Consider the 12 crystals with the rock-salt structure in the table below, whose lattice parameter a, elastic constant C11 and Young's modulus have been obtained from optB88-vdW calculations run in SIESTA.

| crystal | a (Å) | C11 (GPa) | Young's modulus (GPa) |
|---|---|---|---|
| NaBr | 5.9771 | 48.62 | 33 |
| ScBi | 6.0168 | 140.59 | 87 |
| ScSb | 5.8811 | 158.45 | 98 |
| SrO | 5.1770 | 190.22 | 154 |
| LaS | 5.9068 | 200.96 | 104 |
| ScP | 5.3094 | 235.17 | 166 |
| YS | 5.5328 | 242.60 | 119 |
| ScS | 5.2224 | 251.55 | 146 |
| ZnO | 4.3096 | 307.60 | 241 |
| ZrN | 4.6068 | 522.99 | 362 |
| HfN | 4.5458 | 594.93 | 389 |
| TiN | 4.2546 | 599.62 | 469 |

Of all the crystals in the table, TiN has the highest Young's modulus, 469 GPa, and NaBr the lowest, 33 GPa. The lattice parameter a and the Young's modulus tend to move in opposite directions: where the lattice parameter a is larger, the Young's modulus is usually lower. A case that runs against it is ScBi, whose lattice parameter a of 6.0168 Å exceeds the 5.9771 Å of NaBr, while its Young's modulus of 87 GPa is higher than the value for NaBr, 33 GPa. The Young's modulus decreases steadily through the series ScS 146 GPa, YS 119 GPa, LaS 104 GPa, in which one element descends its group of the periodic table.